# Calculated maximum atomic spin moment, distance to the site's neighbours and maximum gap near the Fermi level of point defects in crystals that contain magnesium

The table below lists the maximum atomic spin moment, distance to the site's neighbours and maximum gap near the Fermi level of 9 point defects in crystals that contain magnesium. All values were calculated with r2SCAN in the unnamed code.

| crystal | crystal structure | defect | max. spin moment of an atom (μB) | mean distance to neighbours (Å) | max. gap near the Fermi level (eV) |
|---|---|---|---|---|---|
| Mg2SiO4 | P-3m1 | 12.5% In | 0.28 | 2.03 | 4.8 |
| Mg2Zn3O5 | R-3m | 16.7% Cu | 0.65 | 2.21 | 1.1 |
| MgCr2O4 | I4_1/amd | F-doped, cell of 28 atoms | 2.69 | 2.15 | 1.5 |
| MgMoO4 | C2/m | Cu-doped, cell of 24 atoms | 0.72 | 2.08 | 1.8 |
| MgZn5S6 | Cm | Cu-doped, cell of 36 atoms | 0.38 | 2.30 | 2.5 |
| MgS | rock salt | As-doped, cell of 54 atoms | 0.32 | 2.66 | 2.6 |
| Mg2TiO4 | spinel | 3.12% Cl | 0.41 | 2.39 | 3.5 |
| MgSe | zinc blende | Ti-doped, cell of 54 atoms | 1.63 | 2.60 | 2.4 |
| MgZnSi2N4 | Pc | C-doped, cell of 32 atoms | 0.37 | 1.82 | 2.6 |

Looking down the table, you will see that a smaller maximum gap near the Fermi level mostly comes with a larger maximum atomic spin moment, although not in every case. Ti-doped MgSe runs against this trend. Its maximum atomic spin moment is larger than that of Mg2Zn3O5 with 16.7% Cu (1.63 μB against 0.65 μB), yet its maximum gap near the Fermi level is larger (2.4 eV against 1.1 eV).